The maximum atomic spin moments given here for 6 crystals of two elements are computed values. They come from LDA calculations carried out with PySCF. The crystal structures were relaxed beforehand with rev-vdW-DF2. Unlike the other columns, the mean atomic mass is not computed. It is fixed by the composition.

```
crystal  structure  max. spin moment of an atom (μB)  mean atomic mass (u)
CrTe2        P-3m1                             3.132                102.40
CrS2     CdI2 type                             2.518                 38.71
MoCl3         C2/m                             0.894                 50.58
FeI3      P6_3/mcm                             2.466                109.14
CrTe2         Pa-3                             3.311                102.40
ReTe2    CdI2 type                             1.063                147.14
```

The maximum atomic spin moment of CrTe2 (Pa-3) is the largest in this set, at 3.311 μB. At the other end, MoCl3 has a maximum atomic spin moment of 0.894 μB. Within this set, the maximum atomic spin moment does not follow the mean atomic mass in any evident way. Splitting the table helps here. The 3 crystals that contain chromium average 2.987 μB in maximum atomic spin moment, and the rest average 1.474 μB.